For 10 crystals of three elements, the following table gives the product of resistivity and mean free path and density of states near the Fermi level as calculated with r2SCAN in the unnamed code. For the geometry, we relied on structures that had already been relaxed with PBEsol.

| crystal | resistivity × mean free path (×10⁻¹⁶ Ω m²) | DOS within 0.2 eV of the Fermi level (states/eV per atom) |
|---|---|---|
| CuAg2Ru (P3m1) | 8.4 | 0.742 |
| InAgAu (half-Heusler) | 9.2 | 0.374 |
| ZrAlCd2 (Heusler) | 9.2 | 0.805 |
| MgNi3C (Pm-3m) | 11.0 | 0.840 |
| CdNi3C (Pm-3m) | 11.5 | 0.782 |
| Pd2BC2 (I4/mmm) | 11.9 | 0.352 |
| Hf2CO (R-3m) | 12.0 | 0.249 |
| ZrAlCu2 (Heusler) | 12.2 | 0.287 |
| Hf2PC (R-3m) | 13.2 | 0.275 |
| YNiC2 (Amm2) | 21.0 | 0.270 |

- The product of resistivity and mean free path and the density of states near the Fermi level mostly pull in opposite directions here: a larger product of resistivity and mean free path usually comes with a lower density of states near the Fermi level.
- Not every crystal fits, though. MgNi3C has a larger product of resistivity and mean free path than CuAg2Ru (11.0 ×10⁻¹⁶ Ω m² against 8.4 ×10⁻¹⁶ Ω m²), yet a higher density of states near the Fermi level (0.840 states/eV per atom against 0.742 states/eV per atom).
- CdNi3C and InAgAu also go against the trend: CdNi3C has the larger product of resistivity and mean free path (11.5 ×10⁻¹⁶ Ω m² against 9.2 ×10⁻¹⁶ Ω m²), yet its density of states near the Fermi level of 0.782 states/eV per atom is higher than the 0.374 states/eV per atom of InAgAu.
- On average, the product of resistivity and mean free path is 13.4 ×10⁻¹⁶ Ω m² for the 6 crystals that contain carbon and 9.8 ×10⁻¹⁶ Ω m² for the rest.